Films with (100) faces that contain ruthenium: mean nearest-neighbour distance and surface energy

Here 9 films with (100) faces that contain ruthenium are set side by side by their mean nearest-neighbour distance and surface energy. Every value was computed with MACE-MPA-0 using MACE.

| crystal | crystal structure | film | mean nearest-neighbour distance (Å) | surface energy (J/m²) |
|---|---|---|---|---|
| Ir6Ru(100) | C2/m | 12.7 Å | 2.645 | 3.07 |
| PtRu3(100) | Imm2 | 8.1 Å | 2.625 | 2.78 |
| Al3NiRu2(100) | Cmmm | 8.2 Å | 2.538 | 2.26 |
| TiTaRu2(100) | Pmma | 8.8 Å | 2.639 | 2.00 |
| AlCuRu2(100) | Pmn2_1 | 6.5 Å | 2.575 | 1.68 |
| CeRuPO(100) | P4/nmm | 7.9 Å | 2.263 | 1.43 |
| RuSe2(100) | Pnnm | 12.3 Å | 2.430 | 1.37 |
| NbRuO4(100) | Cmmm | 6.5 Å | 1.948 | 0.87 |
| Sr2RuMoO6(100) | I4/m | 5.6 Å | 1.991 | 0.83 |

At one end of the range stands Ir6Ru(100), whose mean nearest-neighbour distance of 2.645 Å is the largest here. At the other end is NbRuO4(100), with 1.948 Å. There is a general trend linking the two properties. Crystals whose mean nearest-neighbour distance is larger mostly have a surface energy that is higher too. Not every crystal follows suit. Although TiTaRu2(100) exceeds PtRu3(100) in mean nearest-neighbour distance, with 2.639 Å against 2.625 Å, its surface energy of 2.00 J/m² is lower than that of PtRu3(100), which is 2.78 J/m².